Below are the maximum zone-centre phonon frequency without LO shift and elastic constant C12 of 10 crystals of three elements, obtained from PBEsol calculations in the unnamed plane-wave code.

| crystal | structure | max. phonon at Γ, no LO shift (cm⁻¹) | C12 (GPa) |
|---|---|---|---|
| Al4Bi3Sb | I4mm | 307.7 | 29.9 |
| SiPbC2 | P3m1 | 796.4 | 81.0 |
| HfCo4Ge6 | I-42m | 339.9 | 88.6 |
| Gd2BiN | P4/nmm | 495.9 | 90.9 |
| Sc3AuRu2 | P4/mmm | 315.7 | 103.0 |
| Sc3TiN4 | Pm-3m | 569.6 | 107.2 |
| HfTa3C4 | I4/mmm | 652.2 | 129.3 |
| PaInRu2 | Heusler | 162.8 | 174.9 |
| Ti3Nb2N5 | R-3m | 601.2 | 176.3 |
| Ru6WMo | P-6m2 | 243.7 | 224.0 |

Among these crystals, the elastic constant C12 is highest for Ru6WMo (224.0 GPa) and lowest for Al4Bi3Sb (29.9 GPa). Across the table, the elastic constant C12 varies without evident dependence on the maximum zone-centre phonon frequency without LO shift. Crystals that contain ruthenium, 3 in number, average 167.3 GPa in elastic constant C12, while the remainder average 100.5 GPa.